Below are 13 films with (010) faces. For each, the table gives electron affinity, minimum direct gap and ionisation energy, calculated with HSE06@PBE in GPAW. The structures were relaxed beforehand with PBE, a different method.

| crystal | crystal structure | film | electron affinity (eV) | minimum direct gap (eV) | ionisation energy (eV) |
|---|---|---|---|---|---|
| Cd3Te2Se(010) | Imm2 | 20.6 Å | 4.256 | 1.49 | 5.7 |
| Mg2ZnCdO4(010) | Amm2 | 16.0 Å | 4.523 | 2.64 | 7.0 |
| GaInS3(010) | Cm | 7.6 Å | 4.372 | 2.62 | 7.0 |
| Ta2O5(010) | Pmmn | 6.6 Å | 3.101 | 4.73 | 6.8 |
| Ga3AlN4(010) | Cm | 6.4 Å | 3.573 | 3.19 | 6.8 |
| LiPbIO(010) | C2/m | 6.1 Å | 2.601 | 3.74 | 6.3 |
| NaNO2(010) | Imm2 | 8.2 Å | 3.746 | 3.77 | 7.5 |
| Cs4RbF5(010) | C2/m | 4.3 Å | 0.768 | 6.25 | 7.0 |
| Ga3As2P(010) | Imm2 | 6.0 Å | 4.527 | 1.54 | 5.6 |
| BaSeS(010) | Cc | 9.8 Å | 2.795 | 2.19 | 5.0 |
| AlGaInP3(010) | Cm | 4.0 Å | 3.328 | 2.88 | 6.2 |
| AlGa5P6(010) | Cm | 11.7 Å | 3.998 | 2.40 | 5.8 |
| TeO2(010) | P2_12_12_1 | 5.1 Å | 2.437 | 4.55 | 6.9 |

- Cs4RbF5(010) has the largest minimum direct gap in the table, at 6.25 eV. Cd3Te2Se(010) has the smallest minimum direct gap, at 1.49 eV.
- As a rule, a larger minimum direct gap goes with a smaller electron affinity. Some crystals may not follow it.
- Not every crystal fits. NaNO2(010) has a larger minimum direct gap than BaSeS(010) (3.77 eV against 2.19 eV), but a larger electron affinity (3.746 eV against 2.795 eV).
- The same happens with Mg2ZnCdO4(010) and Cd3Te2Se(010). Here Mg2ZnCdO4(010) has a larger minimum direct gap (2.64 eV, compared with 1.49 eV for Cd3Te2Se(010)). Its electron affinity, however, is larger. The values are 4.523 eV for Mg2ZnCdO4(010) and 4.256 eV for Cd3Te2Se(010).
- A mean minimum direct gap of 2.27 eV holds for the 3 crystals that contain phosphorus. The remaining crystals average 3.52 eV.